**Minimum direct gap, formation energy, effective electron mass and longitudinal speed of sound for a set of crystals of three elements**

Here are 10 crystals of three elements with their minimum direct gap, formation energy, effective electron mass and longitudinal speed of sound, all calculated with PBEsol+D3 in SIESTA.

| crystal | structure | minimum direct gap (eV) | formation energy (eV/atom) | electron mass (mₑ) | longitudinal speed of sound (km/s) |
|---|---|---|---|---|---|
| Zn4TeSe3 | P-43m | 1.23 | -0.4567 | 0.100 | 4.23 |
| KPbF3 | cubic perovskite | 2.77 | -2.6078 | 0.744 | 3.81 |
| CaCdF4 | Pmmn | 4.29 | -3.2095 | 0.539 | 5.42 |
| NaClO3 | P2_1/m | 4.75 | -0.9415 | 2.093 | 4.66 |
| Ca2AsBr | R-3m | 1.73 | -1.8302 | 0.405 | 4.47 |
| In3AsP2 | Imm2 | 0.36 | -0.2023 | 0.029 | 4.51 |
| Rb3BrCl2 | P-3m1 | 4.54 | -2.2486 | 0.399 | 2.84 |
| Zn3Te2Se | P3m1 | 0.71 | -0.2994 | 0.095 | 3.92 |
| Ag2SiF6 | Fm-3m | 2.63 | -2.3081 | 0.468 | 3.85 |
| Zn2TeSe | Pmn2_1 | 0.96 | -0.3596 | 0.094 | 3.90 |

Between the formation energy and the longitudinal speed of sound, this table shows no clear relation.